# Results for films with (11-20) faces: surface energy and mean nearest-neighbour distance

The table lists the surface energy and mean nearest-neighbour distance of 13 films with (11-20) faces, which we calculate with SevenNet-l3i5 in SevenNet.

| crystal | crystal structure | film | surface energy (J/m²) | mean nearest-neighbour distance (Å) |
|---|---|---|---|---|
| Dy(11-20) | hcp | 3.5 Å | 0.8 | 3.4428 |
| AuPd(11-20) | R-3m | 5.7 Å | 1.4 | 2.7601 |
| ZnCdTe2(11-20) | P3m1 | 4.5 Å | 0.1 | 2.6557 |
| Al4CoAg(11-20) | R-3m | 6.2 Å | 1.2 | 2.4221 |
| NiCu(11-20) | WC type | 3.7 Å | 1.9 | 2.3823 |
| MgBeSe2(11-20) | P3m1 | 11.6 Å | 0.2 | 2.3025 |
| Y2ScInN4(11-20) | R-3m | 6.7 Å | 1.7 | 2.1635 |
| W2MoN3(11-20) | P-6m2 | 8.5 Å | 1.7 | 2.1146 |
| YScO3(11-20) | R3c | 5.5 Å | 1.1 | 2.0833 |
| AlGaAsN(11-20) | P3m1 | 7.2 Å | 0.1 | 2.0039 |
| Al4C3(11-20) | R-3m | 6.7 Å | 1.7 | 1.9529 |
| NbSiC2(11-20) | P3m1 | 9.7 Å | 1.5 | 1.9118 |
| ZnBeO2(11-20) | P3m1 | 8.9 Å | 0.4 | 1.6962 |

Comparing the surface energy with the mean nearest-neighbour distance, we see no consistent pattern.